Here 8 point defects in crystals that contain ruthenium appear with their defect formation energy and density of states near the Fermi level, each computed with LDA using VASP.

```
crystal	crystal structure	defect	defect formation energy (eV)	DOS within 0.4 eV of the Fermi level (states/eV per atom)
AlRu3	Fm-3m	Ru vacancy (next to 8 Ru), cell of 31 atoms	1.1	1.17
IrRu	WC type	Ir vacancy, cell of 35 atoms	2.3	0.93
Ru	fcc	C interstitial, cell of 28 atoms	0.4	0.93
Al2Cu3Ru3	R-3m	Ru-on-Al antisite, cell of 32 atoms	1.6	0.74
CoPd2RuSi8	P2/m	Si vacancy (next to 2 Co, 1 Pd, 1 Ru and 6 Si), cell of 23 atoms	2.2	0.40
Al6NiRu	P-6m2	Al vacancy (next to 3 Ru), cell of 31 atoms	1.4	0.30
Ru3OsB8	Amm2	Ru vacancy (site 2 of 2), cell of 35 atoms	3.9	0.22
Ru2B3	P6_3/mmc	Ru vacancy, cell of 39 atoms	3.1	0.20
```

The defect formation energy ranges from 0.4 eV for the C interstitial in Ru to 3.9 eV for the Ru vacancy in Ru3OsB8. In most pairs of crystals, the one with the higher density of states near the Fermi level has the lower defect formation energy. Compare the Ir vacancy in IrRu with the Al vacancy in Al6NiRu: the Ir vacancy in IrRu has the higher density of states near the Fermi level (0.93 states/eV per atom versus 0.30 states/eV per atom) but the higher defect formation energy (2.3 eV versus 1.4 eV). Each defect is neutral, and its energy counts the exchanged atoms against the pure elements.